Listed below are the elastic constant C44, shear modulus, Poisson's ratio and elastic constant C11 of 12 crystals that contain platinum. None of the values is taken from experiment: each was calculated with r2SCAN, with the unnamed plane-wave code used for the runs.

| crystal | structure | C44 (GPa) | shear modulus (GPa) | Poisson's ratio | C11 (GPa) |
|---|---|---|---|---|---|
| Li2InPt | F-43m | 47 | 25 | 0.36 | 92.0 |
| Li2GaPt | F-43m | 66 | 37 | 0.32 | 111.5 |
| PtPb | NiAs type | 37 | 34 | 0.36 | 137.4 |
| PtSn2 | fluorite | 25 | 28 | 0.38 | 150.9 |
| YPtBi | half-Heusler | 46 | 46 | 0.30 | 157.4 |
| TiPtGe | half-Heusler | 89 | 67 | 0.32 | 226.8 |
| LiPt5 | P6/mmm | 67 | 73 | 0.32 | 245.5 |
| Ti3Co4Pt | R-3m | 62 | 71 | 0.35 | 345.8 |
| TiPt3 | Cu3Au type | 147 | 119 | 0.30 | 374.5 |
| ZrPt8 | I4/mmm | 108 | 85 | 0.35 | 378.9 |
| CoPtSi | half-Heusler | 64 | 84 | 0.33 | 385.7 |
| PtIr3 | Cu3Au type | 214 | 184 | 0.28 | 546.3 |

Crystals with a higher elastic constant C44 are generally found to have a higher shear modulus as well, although the trend is not followed in every case. The trend does not hold for TiPtGe and CoPtSi: although TiPtGe has the higher elastic constant C44 of the two (89 GPa against 64 GPa), its shear modulus of 67 GPa is lower than the 84 GPa of CoPtSi. At one end of the range lies PtIr3, whose elastic constant C44 of 214 GPa is the highest in the table. At the other end lies PtSn2, with 25 GPa.